Calculated gap between filled and empty levels and maximum atomic spin moment of yttrium vacancies in crystals that contain nitrogen

The table below lists 6 yttrium vacancies in crystals that contain nitrogen with their gap between filled and empty levels and maximum atomic spin moment. All values were calculated with PBEsol in VASP 6.6.1.

```
crystal,crystal structure,defect,gap between filled and empty levels (eV),max. spin moment of an atom (μB)
YInN2,R-3m,"Y vacancy, cell of 27 atoms",0.00,0.22
Y2ScAlN4,P-42m,"Y vacancy, cell of 31 atoms",0.06,0.37
YGaN2,P-4m2,"Y vacancy, cell of 31 atoms",0.07,0.41
YAl2GaN4,P-42m,"Y vacancy, cell of 31 atoms",0.55,0.44
Y2GaN3,P3m1,"Y vacancy (site 1 of 4), cell of 35 atoms",0.00,0.45
YAl2InN4,P3m1,"Y vacancy, +3% biaxial strain in the (0001) plane, cell of 31 atoms",0.00,0.51
```

Crystals that contain gallium (3 of them) have a mean gap between filled and empty levels of 0.21 eV, whereas the other crystals average 0.02 eV. Sorting by gap between filled and empty levels does not bring any clear order into maximum atomic spin moment for this set.